# Crystals that contain sulfur: density, minimum direct gap and effective hole mass

The table lists the density, minimum direct gap and effective hole mass of 14 crystals that contain sulfur. All values were calculated with PBEsol in Quantum ESPRESSO 7.5.

| crystal | structure | density (g/cm³) | minimum direct gap (eV) | hole mass (mₑ) |
|---|---|---|---|---|
| Li4SO | P-43m | 1.237 | 2.92 | 1.7 |
| BeS | P4_2/mnm | 2.302 | 3.74 | 0.6 |
| Mg5SeS4 | I-4m2 | 2.352 | 2.93 | 1.0 |
| RbLiS2 | P3m1 | 2.499 | 1.36 | 1.4 |
| Al3GaS6 | R3 | 3.293 | 2.14 | 0.6 |
| Y4MgZnS8 | F-43m | 3.546 | 1.04 | 0.6 |
| ScAlGa2S6 | R3 | 3.644 | 1.60 | 0.9 |
| CaCo2S4 | spinel | 3.831 | 0.90 | 1.5 |
| Mg2Cd2TeSeS2 | Amm2 | 4.210 | 1.04 | 0.4 |
| NaNbS2 | P6_3/mmc | 4.274 | 1.41 | 0.6 |
| BeCdSeS | R3m | 4.668 | 1.83 | 0.4 |
| Zn5PbS6 | P3m1 | 4.777 | 1.13 | 0.5 |
| Zn3Se2S | Cmc2_1 | 5.029 | 1.56 | 0.3 |
| BeHgS2 | R3m | 5.917 | 0.78 | 0.3 |

The density is highest for BeHgS2, at 5.917 g/cm³. It is lowest for Li4SO, at 1.237 g/cm³. Crystals with a larger effective hole mass mostly have a lower density. CaCo2S4 and BeS break the pattern. The effective hole mass is 1.5 mₑ for CaCo2S4 and 0.6 mₑ for BeS. The density is 3.831 g/cm³ for CaCo2S4 and 2.302 g/cm³ for BeS, so that of CaCo2S4 is higher.